Crystals with the Heusler structure: lattice parameter a and degree of spin polarisation near the Fermi level

For 9 crystals with the Heusler structure, lattice parameter a and degree of spin polarisation near the Fermi level were calculated with PBEsol in Quantum ESPRESSO 7.5 and are tabulated below.

| crystal | a (Å) | degree of spin polarisation (%) |
|---|---|---|
| AlFe2Mo | 5.7775 | 80 |
| MnGaCo2 | 5.6287 | 69 |
| FeIr2Sn | 6.2073 | 66 |
| GaCoRe2 | 5.9440 | 48 |
| MnInNi2 | 5.9496 | 33 |
| VMn2Si | 5.5986 | 32 |
| MnBe2Co | 5.2478 | 29 |
| CuRu2Sn | 6.1340 | 14 |
| MnRh2Ge | 5.9955 | 10 |

The degree of spin polarisation near the Fermi level ranges from 10 % for MnRh2Ge to 80 % for AlFe2Mo. Across the table, the degree of spin polarisation near the Fermi level gives little indication of the lattice parameter a.